# Table of effective electron mass, effective hole mass, mean nearest-neighbour distance and layer spacing for sheets that contain chlorine

Listed below are 7 sheets that contain chlorine with their effective electron mass, effective hole mass, mean nearest-neighbour distance and layer spacing, all calculated in VASP with rev-vdW-DF2.

| crystal | electron mass (mₑ) | hole mass (mₑ) | mean nearest-neighbour distance (Å) | layer spacing (Å) |
|---|---|---|---|---|
| AlCl3 | 1.18 | 1.857 | 2.33 | 5.83 |
| Cr3InCl4O4 | 1.01 | 0.836 | 2.12 | 7.92 |
| CrClO | 0.98 | 0.629 | 2.09 | 7.77 |
| ZrNCl | 0.58 | 1.510 | 2.34 | 9.22 |
| BiClO | 0.28 | 0.761 | 2.57 | 7.46 |
| In2BrCl | 0.28 | 0.252 | 2.94 | 6.14 |
| BiTeCl | 0.18 | 1.488 | 2.98 | 6.33 |

The effective electron mass ranges from 0.18 mₑ for BiTeCl to 1.18 mₑ for AlCl3. As a rule, the effective electron mass is smaller where the mean nearest-neighbour distance is larger, with some exceptions. Compared with CrClO, AlCl3 has the larger mean nearest-neighbour distance (2.33 Å against 2.09 Å) and still the larger effective electron mass (1.18 mₑ against 0.98 mₑ). With almost equal mean nearest-neighbour distance, 2.33 Å for AlCl3 and 2.34 Å for ZrNCl, the two differ clearly in effective electron mass: 1.18 mₑ against 0.58 mₑ.